The table below holds 10 single layers. Its columns give the ionisation energy and minimum direct gap. The values come from calculations with PBEsol+D3 in GPAW. The geometries come from an earlier relaxation with PBEsol.

| crystal | ionisation energy (eV) | minimum direct gap (eV) |
|---|---|---|
| CaMg2Br6 | 7.541 | 4.7 |
| PbP | 5.194 | 0.7 |
| CaMg2Cl6 | 8.416 | 5.5 |
| CaMg2I6 | 6.492 | 3.8 |
| As2O3 | 6.076 | 4.2 |
| As2Se3 | 5.204 | 1.6 |
| GeP | 5.489 | 1.8 |
| SiP | 5.598 | 1.8 |
| As2S3 | 5.777 | 2.2 |
| As2Te3 | 4.472 | 1.0 |

Crystals with a larger minimum direct gap mostly have a higher ionisation energy as well. This is a tendency, not a strict rule. Compare As2O3 with CaMg2I6. The minimum direct gap of As2O3 is larger, 4.2 eV against 3.8 eV. But the ionisation energy of As2O3 is lower, 6.076 eV against 6.492 eV. The largest minimum direct gap in the table is that of CaMg2Cl6. The smallest is that of PbP. Split the table into two groups. The 3 crystals that contain calcium average 4.7 eV in minimum direct gap. The rest average 1.9 eV.